### Crystals that contain germanium: volume per atom and formation energy

This table contains calculated volume per atom and formation energy for 14 crystals that contain germanium. Method: MACE-MPA-0. Program: MACE.

| crystal | structure | volume per atom (Å³) | formation energy (eV/atom) |
|---|---|---|---|
| Si4Ge4SnC | R3m | 20.72 | 0.2875 |
| Fe3Ge | P6_3/mmc | 12.09 | -0.0846 |
| GeTe4C | Cc | 33.17 | 0.4514 |
| GePb2O6 | C2 | 13.81 | -1.1775 |
| Zr2GeO6 | P-3m1 | 10.74 | -2.6984 |
| Hf2Si2GeSnN8 | Pm | 13.75 | -0.7949 |
| SnGeSiC | Pmm2 | 18.13 | 0.2891 |
| Hf2Ge | I4/mcm | 19.36 | -0.6527 |
| VNi2Pd3SiGe2 | Pm | 13.82 | -0.4043 |
| GaSiGeO6 | P2 | 16.65 | -1.9513 |
| SiGe3 | P3m1 | 22.67 | 0.0106 |
| Ni4Pt4Ge3Sn5 | Pm | 17.97 | -0.3899 |
| Nb3GeO8 | P4/mmm | 11.16 | -2.2393 |
| ZrSi4Ge5 | R3m | 22.83 | 0.0945 |

- A higher formation energy mostly goes with a larger volume per atom in this set.
- An exception is Fe3Ge: its formation energy is higher than that of GaSiGeO6 (-0.0846 eV/atom against -1.9513 eV/atom), but its volume per atom is smaller (12.09 Å³ against 16.65 Å³).
- Across the table, the formation energy ranges from -2.6984 eV/atom for Zr2GeO6 to 0.4514 eV/atom for GeTe4C.